For 10 elemental crystals, the mean nearest-neighbour distance and Fermi velocity were calculated with LDA, using CP2K 2026.2, and are summarised in the table.

```
crystal      mean nearest-neighbour distance (Å)  mean Fermi velocity (×10⁵ m/s)
Ca (I4/mmm)                                3.739                            2.98
Ca (fcc)                                   3.842                            3.49
V (bcc)                                    2.535                            4.26
Mo (fcc)                                   2.786                            5.79
K (fcc)                                    4.562                            8.02
Mo (bcc)                                   2.697                            8.26
Bi (fcc)                                   3.488                           13.21
Bi (bcc)                                   3.381                           14.04
Sb (fcc)                                   3.341                           14.07
Sn (fcc)                                   3.327                           15.71
```

The mean nearest-neighbour distance and the Fermi velocity do not appear to be related in any clear way here. The mean nearest-neighbour distance is largest for K, with 4.562 Å, and smallest for V, with 2.535 Å.